# Table of lattice parameter a and density for crystals of space group I4/mmm that contain arsenic

For 12 crystals of space group I4/mmm that contain arsenic I have put together the lattice parameter a and density below. None of these numbers are measured. They come from CHGNet 0.3.0 calculations run in the chgnet package. The mean atomic mass is fixed by the formula, so it is not something the calculations produced.

| crystal | a (Å) | density (g/cm³) | mean atomic mass (u) |
|---|---|---|---|
| KFe2As2 | 3.8080 | 4.9 | 60.13 |
| CaFe2As2 | 4.0006 | 6.0 | 60.32 |
| CaCo2As2 | 3.9915 | 6.2 | 61.56 |
| SrCo2As2 | 3.9364 | 6.4 | 71.07 |
| Ba2Ti2Fe2As4O | 4.0270 | 5.9 | 72.52 |
| Ba2Ti2Co2As4O | 4.0436 | 6.0 | 73.09 |
| BaMn2As2 | 4.0467 | 6.1 | 79.41 |
| BaFe2As2 | 3.9625 | 6.6 | 79.77 |
| BaNi2As2 | 4.1318 | 6.6 | 80.91 |
| BaCo2As2 | 3.9870 | 6.8 | 81.01 |
| BaCu2As2 | 4.2759 | 6.6 | 82.85 |
| BaRu2As2 | 4.2238 | 7.4 | 97.86 |

Of the crystals in the table, BaCu2As2 has the largest lattice parameter a (4.2759 Å) and KFe2As2 the smallest lattice parameter a (3.8080 Å). There is a tendency for a higher mean atomic mass to go with a larger lattice parameter a. It is a tendency, not a strict rule. Compare BaCo2As2 with Ba2Ti2Co2As4O: the mean atomic mass is 81.01 u for BaCo2As2 and 73.09 u for Ba2Ti2Co2As4O, so BaCo2As2 has the higher mean atomic mass. Even so, its lattice parameter a of 3.9870 Å is smaller than the 4.0436 Å of Ba2Ti2Co2As4O. The 8 crystals that contain barium have a mean lattice parameter a of 4.0873 Å, the others one of 3.9341 Å.